Crystals with the zinc-blende structure compared by bulk modulus and longitudinal speed of sound

Here we compare bulk modulus and longitudinal speed of sound for 17 crystals with the zinc-blende structure. The values come from calculations with PET-OMAD-S, run in UPET 0.3.1.

| crystal | bulk modulus (GPa) | longitudinal speed of sound (km/s) |
|---|---|---|
| GePb | 39.0 | 2.665 |
| GaBi | 39.1 | 2.848 |
| MgTe | 40.3 | 3.722 |
| AlSb | 47.5 | 4.521 |
| InSb | 48.6 | 3.751 |
| CuI | 48.8 | 3.398 |
| ZnTe | 49.1 | 3.750 |
| InAs | 54.2 | 4.003 |
| CuBr | 54.3 | 3.525 |
| InP | 63.4 | 4.709 |
| BeSe | 75.8 | 5.772 |
| GaP | 78.4 | 5.773 |
| BeS | 92.6 | 8.552 |
| PtGe | 113.0 | 3.316 |
| GeC | 177.3 | 7.869 |
| TiN | 203.7 | 8.276 |
| TaC | 235.7 | 5.336 |

Of all the crystals here, TaC has the highest bulk modulus. Its value is 235.7 GPa. The lowest bulk modulus is that of GePb, 39.0 GPa. Look at longitudinal speed of sound and bulk modulus side by side. A higher longitudinal speed of sound usually comes with a higher bulk modulus. One exception is AlSb compared with PtGe. The longitudinal speed of sound of AlSb is higher (4.521 km/s against 3.316 km/s). Its bulk modulus, 47.5 GPa, is still lower than the 113.0 GPa of PtGe. In the series InP 63.4 GPa, InAs 54.2 GPa, InSb 48.6 GPa, only one element is replaced, down the same group. The bulk modulus drops step by step.